## Calculated minimum direct gap and effective electron mass for crystals that contain silver

The values in the following table are the minimum direct gap and effective electron mass of 10 crystals that contain silver. I obtained them from LDA calculations carried out in FLEUR MaX-R8.1. Before these calculations I relaxed the crystal structures with a different method, PBEsol. Mean atomic masses are taken from the formula of each crystal. They are not calculated results.

```
crystal            structure  minimum direct gap (eV)  mean atomic mass (u)  electron mass (mₑ)
AlAgO2              P6_3/mmc                      2.6                    42                0.51
Ti2Ag5F13               C2/m                      1.7                    44                0.81
ScAgO2              P6_3/mmc                      2.7                    46                0.59
Cs2AlAgF6              Fm-3m                      3.2                    51                0.52
GaAgO2              P6_3/mmc                      1.8                    52                0.33
TaAgO3      cubic perovskite                      2.1                    67                0.32
AgCl                wurtzite                      0.9                    72                0.24
ScAgSe2                P-3m1                      0.9                    78                0.40
K2Ag2TeSe               P4mm                      0.4                    83                0.10
Cs2AgBiBr6             Fm-3m                      2.2                   106                0.27
```

Of the crystals listed, Ti2Ag5F13 has the largest effective electron mass, 0.81 mₑ, and K2Ag2TeSe the smallest, 0.10 mₑ. A higher mean atomic mass mostly goes with a smaller effective electron mass in this table. Compare ScAgO2 and AlAgO2. Although the mean atomic mass of ScAgO2 (46 u) is higher than that of AlAgO2 (42 u), the effective electron mass of ScAgO2 (0.59 mₑ) is larger than that of AlAgO2 (0.51 mₑ).